This table holds calculated effective hole mass and formation energy for 12 crystals that contain boron, obtained with PBE in VASP.

| crystal | hole mass (mₑ) | formation energy (eV/atom) |
|---|---|---|
| YScB2O6 (R-3) | 1.6 | −3.080 |
| Na2ZrAlBO6 (R3m) | 1.8 | −2.515 |
| Sc2InBN4 (Cm) | 1.0 | −0.775 |
| AlGa2BN4 (Pm) | 0.6 | −0.673 |
| ScB3N4 (P-43m) | 1.7 | −0.619 |
| Al5BP6 (Cm) | 0.4 | −0.468 |
| Al2In3BN6 (P3m1) | 0.3 | −0.245 |
| AlGaBP3 (P3m1) | 0.3 | −0.239 |
| Al3B3AsP5 (Pmm2) | 0.3 | −0.221 |
| Al2GaBAs4 (Pm) | 0.2 | −0.199 |
| AuBS2 (I-42d) | 0.7 | −0.063 |
| InBN2 (P3m1) | 0.3 | 0.199 |

The formation energy ranged from −3.080 eV/atom for YScB2O6 to 0.199 eV/atom for InBN2. As a tendency, crystals with a larger effective hole mass showed a lower formation energy. One exception was AuBS2: its effective hole mass was larger than that of Al2In3BN6 (0.7 mₑ against 0.3 mₑ), yet its formation energy was higher (−0.063 eV/atom against −0.245 eV/atom).